The following table contains volume per atom and Fermi velocity for 12 crystals of space group P3m1 that contain tin. The values were calculated with GPAW 26.7.0 at the r2SCAN level. The column of mean atomic masses is taken from the formulas and does not stem from the calculations.

```
crystal	mean atomic mass (u)	volume per atom (Å³)	mean Fermi velocity (×10⁵ m/s)
TiGeSnC	62.8	18.464	2.819
HfGeSnC	95.5	19.512	3.593
NbGeSnC	74.1	18.475	3.985
GaSnPbH	99.2	21.267	5.797
GeSnPbC	102.6	22.697	6.245
InAuPdSn	134.2	21.254	8.268
AuPdSnSb	136.0	21.843	8.940
CuAgAuSn	121.8	19.775	9.428
AuPdSnBi	157.8	22.954	9.498
CuPdSnBi	124.4	20.793	9.877
InSn	116.8	26.701	10.202
AgSn	113.3	22.247	11.596
```

Crystals with a higher Fermi velocity tend to have a larger volume per atom as well. An exception is formed by CuPdSnBi and GeSnPbC: the Fermi velocity of CuPdSnBi (9.877 ×10⁵ m/s) is higher than that of GeSnPbC (6.245 ×10⁵ m/s), yet its volume per atom (20.793 Å³) is smaller than that of GeSnPbC (22.697 Å³). Calculations of this kind do not show whether all of these crystals can be made. Some of them exist only on paper.